## Computed Fermi velocities of crystals that contain zinc

Calculated here with LDA in FLEUR: Fermi velocities of 15 crystals that contain zinc, one row per crystal. No relaxation was part of these runs. The structures had already been relaxed with PBEsol. Unlike the other columns, the mean atomic mass was not obtained from the calculations. It follows from the formula.

```
crystal,structure,mean Fermi velocity (×10⁵ m/s),mean atomic mass (u)
MgZnAg2,Heusler,13.43,76
ZnAlGe,P4mm,11.15,55
LiZn2,P6/mmm,10.33,46
ZnPbTe2,R-3m,6.12,132
Zn2AsI,P-6m2,5.86,83
ZnPt,NiAs type,5.38,130
ZnGeAs2,R3m,4.87,72
LaZn,CsCl type,4.28,102
ZnS,rock salt,4.04,49
VZn3,Cu3Au type,3.73,62
Mn2ZnAl,P4/mmm,3.52,51
ZrZn,CsCl type,3.31,78
Sc2ZnPb,P4/mmm,3.09,91
Ti2ZnAg,P4/mmm,3.00,67
ZnFe,CsCl type,2.74,61
```

Across these crystals, mean atomic mass and Fermi velocity do not follow each other in any evident way.